Current results on lattice parameter a, density and minimum direct gap for crystals of space group P-4m2 that contain sulfur

The table below lists the lattice parameter a, density and minimum direct gap I have calculated so far for 9 crystals of space group P-4m2 that contain sulfur, using r2SCAN in the unnamed code. These results do not establish that all of the crystals can be made. Some of them exist so far only on paper.

```
crystal    a (Å)  density (g/cm³)  minimum direct gap (eV)
CdHgTeS     4.42             6.48                    0.150
ZrHfS4      4.39             5.34                    1.274
Zr2HfTiS8   4.35             4.58                    0.585
ZrTiS4      4.31             3.78                    0.574
ZnHgTeS     4.23             6.54                    0.293
CdHgS2      4.18             6.09                    0.621
ZnSnS2      3.99             4.02                    1.353
Zn3HgS4     3.88             5.18                    1.564
Zn3CdS4     3.88             4.34                    2.235
```

On the whole, a smaller lattice parameter a is mostly found in the crystals whose minimum direct gap is larger. The trend does not hold for ZrHfS4 and ZnHgTeS. Although the minimum direct gap of ZrHfS4 is larger (1.274 eV compared with 0.293 eV), its lattice parameter a of 4.39 Å is larger than the 4.23 Å of ZnHgTeS. The 4 crystals that contain zinc have a mean lattice parameter a of 4.00 Å, while the others average 4.33 Å.